# Calculated values of density of states near the Fermi level and defect formation energy for carbon interstitials

Here I collect 11 carbon interstitials and give their density of states near the Fermi level and defect formation energy, each calculated with PBEsol using CP2K.

| crystal | crystal structure | defect | DOS within 0.4 eV of the Fermi level (states/eV per atom) | defect formation energy (eV) |
|---|---|---|---|---|
| TaNbAl6 | C2/m | C interstitial, cell of 25 atoms | 0.22 | 1.7 |
| Zr5CN4 | R-3m | C interstitial, cell of 31 atoms | 0.30 | 4.6 |
| Ta | bcc | C interstitial, cell of 33 atoms | 1.09 | −1.0 |
| ZrTaC2 | C2/m | C interstitial, cell of 33 atoms | 0.25 | 4.0 |
| Li | fcc | C interstitial, cell of 37 atoms | 0.45 | 1.9 |
| CoNiB2 | Amm2 | C interstitial, cell of 25 atoms | 0.43 | 4.4 |
| TaN | WC type | C interstitial, −1% biaxial strain in the (0001) plane, cell of 37 atoms | 0.13 | 6.3 |
| HfNi5 | F-43m | C interstitial, cell of 25 atoms | 0.95 | 1.1 |
| Nb3Ge | Pm-3n | C interstitial, cell of 33 atoms | 0.87 | 1.5 |
| Ru | hcp | C interstitial, cell of 37 atoms | 0.76 | 1.9 |
| La2Al3Si | P-6m2 | C interstitial, cell of 25 atoms | 0.42 | 1.4 |

Crystals with a higher defect formation energy mostly have a lower density of states near the Fermi level. Compare the C interstitial in CoNiB2 with the C interstitial in TaNbAl6. Although the C interstitial in CoNiB2 has the higher defect formation energy, 4.4 eV against 1.7 eV, its density of states near the Fermi level of 0.43 states/eV per atom is higher than that of the C interstitial in TaNbAl6, 0.22 states/eV per atom. The highest defect formation energy in the table belongs to the C interstitial in TaN, at 6.3 eV, and the lowest to the C interstitial in Ta, at −1.0 eV. Each defect is neutral, and its energy is taken relative to the pure elements with which atoms are exchanged.